**Young's modulus and lattice parameter a across crystals of space group P4_2/mnm that contain oxygen**

We calculate the Young's modulus and lattice parameter a of 16 crystals of space group P4_2/mnm that contain oxygen with MACE-MPA-0, using MACE, and collect the results in the table below.

```
crystal    Young's modulus (GPa)   a (Å)
Cs3PtO2                     21.1  6.7018
ZnO                         84.5  5.6256
CaBi2O6                    113.4  5.1056
CdBi2O6                    117.4  5.0885
Ni2TeO6                    166.9  4.6703
MoO2                       185.1  4.7039
NbO2                       197.0  4.9861
Ta2ZnO6                    217.1  4.8078
SnO2                       218.2  4.8273
ZrO2                       225.4  4.9268
Ti2Sn3O10                  228.7  4.7530
HfO2                       266.6  4.8682
Be3B2O6                    274.2  4.3547
MgAs2O6                    276.5  4.5231
GeO2                       320.8  4.4798
MgP2O6                     392.8  4.2855
```

A higher Young's modulus largely goes together with a smaller lattice parameter a, though not for every pair of crystals. Compared with Ni2TeO6, ZrO2 has a higher Young's modulus (225.4 GPa against 166.9 GPa) but a larger lattice parameter a (4.9268 Å against 4.6703 Å), contrary to the trend. The highest Young's modulus belongs to MgP2O6, with 392.8 GPa. At the other end, the Young's modulus of Cs3PtO2 is lowest, with 21.1 GPa.